Below are 15 crystals of three elements with their mean nearest-neighbour distance and density. The values come from calculations with CHGNet 0.3.0, run in the chgnet package. Unlike the other values, the mean atomic mass follows directly from the formula.

\begin{tabular}{lrrrr}
\hline
crystal & structure & mean atomic mass (u) & mean nearest-neighbour distance (Å) & density (g/cm³) \\
\hline
LaPtSi3 & I4mm & 83.6 & 2.605 & 7.5 \\
BaNi3O4 & Cmmm & 47.2 & 2.010 & 5.2 \\
GdInAu & P-62m & 156.3 & 2.963 & 10.9 \\
Ca3PbO & Pm-3m & 68.7 & 2.649 & 4.9 \\
CuScO2 & R-3m & 35.1 & 1.916 & 4.5 \\
Ti3WO8 & C2/m & 38.0 & 1.976 & 5.7 \\
Ga3AlN4 & P3m1 & 36.5 & 1.941 & 5.3 \\
WMoO6 & P4/mmm & 47.0 & 1.925 & 5.4 \\
MnFePt6 & P4/mmm & 160.2 & 2.759 & 17.7 \\
CdTiO3 & Imma & 41.7 & 2.029 & 6.0 \\
VGaO4 & Cmmm & 30.8 & 1.903 & 5.0 \\
Al3SbAs2 & P3m1 & 58.8 & 2.509 & 3.9 \\
LiAlTe2 & I-42d & 72.3 & 2.673 & 4.0 \\
CoNiSi4 & R-3m & 38.3 & 2.289 & 4.9 \\
KNbO3 & cubic perovskite & 36.0 & 2.197 & 4.5 \\
\hline
\end{tabular}

In general, the higher the mean atomic mass, the larger the mean nearest-neighbour distance. One exception is WMoO6 against KNbO3. WMoO6 has the higher mean atomic mass (47.0 u against 36.0 u), but its mean nearest-neighbour distance is smaller: 1.925 Å against 2.197 Å. BaNi3O4 and CoNiSi4 break the tendency too. BaNi3O4 has the higher mean atomic mass, 47.2 u against 38.3 u. Yet its mean nearest-neighbour distance is smaller: 2.010 Å against 2.289 Å.